The table below lists the band gap and effective hole mass of 8 crystals of space group P2/m. All values were calculated with LDA in FLEUR. Before these calculations, the structures were relaxed with PBEsol.

| crystal | band gap (eV) | hole mass (mₑ) |
|---|---|---|
| NaLaMg4Sb4 | 0.535 | 0.25 |
| NaLaMg4As4 | 0.853 | 0.27 |
| NaLaMg4Bi4 | 0.499 | 0.29 |
| NaLaMg4P4 | 0.915 | 0.36 |
| Sc3AlInN5 | 0.876 | 0.46 |
| Y2AlInN4 | 1.429 | 0.79 |
| La4SeSO4 | 2.538 | 1.20 |
| Na4MgCdCl8 | 3.781 | 1.49 |

Crystals with a larger effective hole mass generally also had a larger band gap. An exception to this tendency was NaLaMg4Bi4: its effective hole mass was larger than that of NaLaMg4Sb4 (0.29 mₑ against 0.25 mₑ), yet its band gap was smaller (0.499 eV against 0.535 eV). The band gap was largest for Na4MgCdCl8, at 3.781 eV, and smallest for NaLaMg4Bi4, at 0.499 eV. For the series NaLaMg4P4 0.915 eV, NaLaMg4As4 0.853 eV, NaLaMg4Sb4 0.535 eV, NaLaMg4Bi4 0.499 eV, which differed only in one element taken from successive periods of the same group, the band gap decreased each time.